The table lists the density, mean nearest-neighbour distance and formation energy of 12 crystals that contain tantalum, calculated with PET-OMat-S in UPET. Unlike the other columns, the mean atomic mass is fixed by the formula and was not calculated.

| crystal | structure | mean atomic mass (u) | density (g/cm³) | mean nearest-neighbour distance (Å) | formation energy (eV/atom) |
|---|---|---|---|---|---|
| Sr2TaGaN4 | P4mm | 60 | 6.475 | 2.1032 | −0.8782 |
| TiTaSiGe | Pmn2_1 | 82 | 8.421 | 2.6137 | −0.3296 |
| TaAgP2 | R-3m | 88 | 8.430 | 2.6265 | −0.1569 |
| Hf3Ta3Al6C10 | P-3m1 | 62 | 8.824 | 2.1055 | −0.4848 |
| LiErTa | P6_3/mmc | 118 | 9.645 | 2.8042 | 0.4306 |
| TaMnB2 | Amm2 | 64 | 10.652 | 2.0515 | −0.5810 |
| Ta4Nb3MoC6 | Pm | 84 | 11.223 | 2.1837 | −0.5299 |
| TaRe2WP4 | Amm2 | 108 | 12.154 | 2.4564 | −0.4130 |
| Ta2CrB2 | P4/mbm | 87 | 12.673 | 2.1806 | −0.7069 |
| TaAlW | P-6m2 | 131 | 12.756 | 2.6977 | 0.1901 |
| Ta2PtWGe4 | Pm | 129 | 12.972 | 2.6035 | 0.0504 |
| TaRu2W | Heusler | 142 | 15.120 | 2.7244 | 0.0734 |

In terms of density, TaRu2W comes top with 15.120 g/cm³ and Sr2TaGaN4 bottom with 6.475 g/cm³. Where the density is higher, the mean atomic mass is usually higher too, although the relation is not strict. Compare TaMnB2 and TaAgP2: the density is higher for TaMnB2 (10.652 g/cm³ as opposed to 8.430 g/cm³), yet the mean atomic mass of TaMnB2 is lower, at 64 u against 88 u. The volume per atom of TaAgP2 is 17.274 Å³, compared with 10.035 Å³ for TaMnB2. Since density is mean atomic mass divided by volume per atom, this is why TaAgP2 is the less dense crystal even though its atoms are heavier. Splitting the table, the 4 crystals that contain tungsten give a mean density of 13.250 g/cm³, while the others give 9.543 g/cm³. Ta2CrB2 and TaAlW have almost the same density (12.673 g/cm³ and 12.756 g/cm³) but clearly different values of mean atomic mass (87 u and 131 u).